We ran PET-OMat-S+D3(BJ) calculations in UPET for 8 point defects in crystals that contain molybdenum, and the table shows the resulting distance to the site's neighbours and change in volume per atom.

```
crystal    crystal structure                      defect  mean distance to neighbours (Å)  change in volume (%)
MoTeSe                   R3m   S-doped, cell of 48 atoms                           2.4051                 −0.58
WMo3TeSe7                 Cm   S-doped, cell of 24 atoms                           2.4100                 −0.74
Mo2TeS3                   Cm   P-doped, cell of 24 atoms                           2.4567                 −2.16
Mo3SeS5                   Cm                    6.67% Cl                           2.4726                  0.40
WMoTeS3                 P3m1  Cl-doped, cell of 24 atoms                           2.5141                  0.94
MoSeS                  P-3m1  Br-doped, cell of 24 atoms                           2.5852                  1.07
WMoTe2S2                P3m1                    12.5% Sb                           2.7143                  2.66
W3MoSe6S2                 Pm  Bi-doped, cell of 24 atoms                           2.8605                  1.75
```

At the upper end of the change in volume per atom range is WMoTe2S2 with 12.5% Sb, with 2.66 %. At the lower end is P-doped Mo2TeS3, with −2.16 %. Looking at distance to the site's neighbours and change in volume per atom side by side, most crystals with a larger distance to the site's neighbours also show a larger change in volume per atom. An example that goes the other way: the distance to the site's neighbours of P-doped Mo2TeS3 (2.4567 Å) is larger than that of S-doped MoTeSe (2.4051 Å), and still P-doped Mo2TeS3 has a smaller change in volume per atom, −2.16 % compared with −0.58 %. Of the crystals in the table, 4 contain tungsten. Their mean change in volume per atom is 1.15 %, while the rest average −0.32 %. Although P-doped Mo2TeS3 and Mo3SeS5 with 6.67% Cl match closely in distance to the site's neighbours, at 2.4567 Å and 2.4726 Å, they differ clearly in change in volume per atom, at −2.16 % and 0.40 %.